Values of densities of states near the Fermi level for 8 crystals that contain zirconium. They were calculated in VASP 6.6.1 with revPBE. Relaxation of the structures was done earlier, with PBE. Mean atomic mass comes from the formula alone, not from the calculations.

```
crystal   structure  DOS within 0.2 eV of the Fermi level (states/eV per atom)  mean atomic mass (u)
ZrHfSi4        F222                                                       0.32                  63.7
ZrNbSi4        F222                                                       0.23                  49.4
Zr2CN          R-3m                                                       0.26                  52.1
ZrN       NiAs type                                                       0.28                  52.6
ZrTiSi4        F222                                                       0.36                  41.9
ZrHf2CN2     I4/mmm                                                       0.25                  81.4
ZrHfTiN3       Imm2                                                       0.40                  59.9
Zr2TiC3       P-3m1                                                       0.15                  44.4
```

- ZrHfTiN3 has the highest density of states near the Fermi level in the table, 0.40 states/eV per atom. Zr2TiC3 has the lowest density of states near the Fermi level, 0.15 states/eV per atom.
- The density of states near the Fermi level does not follow the mean atomic mass in any clear way in these data.
- Split the table by whether the crystals contain carbon. The 3 that do have a mean density of states near the Fermi level of 0.22 states/eV per atom. The others average 0.32 states/eV per atom.